# Table of mean nearest-neighbour distance, minimum direct gap and density for crystals of three elements

Listed below are the mean nearest-neighbour distance, minimum direct gap and density of 10 crystals of three elements. The numbers come from calculations with AM05 as the method and VASP 6.6.1 as the code.

```
crystal,structure,mean nearest-neighbour distance (Å),minimum direct gap (eV),density (g/cm³)
LiAlO2,I-42d,1.83,5.30,2.68
MgZn4O5,R3m,1.98,0.99,5.10
Si5Ge6Sn,C2,2.42,0.53,4.26
Y2Te2O,P-6m2,2.70,0.79,5.54
SnAsO3,Fm-3m,2.07,1.01,6.58
SrSnO3,cubic perovskite,2.20,2.15,6.27
LiBiO3,R-3c,1.96,0.74,7.18
LaH2F,P6/mmm,2.35,2.42,3.85
AlBiO3,R3c,1.97,3.00,8.54
ScAuSi,half-Heusler,2.65,1.62,7.85
```

For this set of crystals, knowing the density says little about the minimum direct gap. No crystal here exceeds AlBiO3 in density, which reaches 8.54 g/cm³, and none falls below LiAlO2, which comes to 2.68 g/cm³.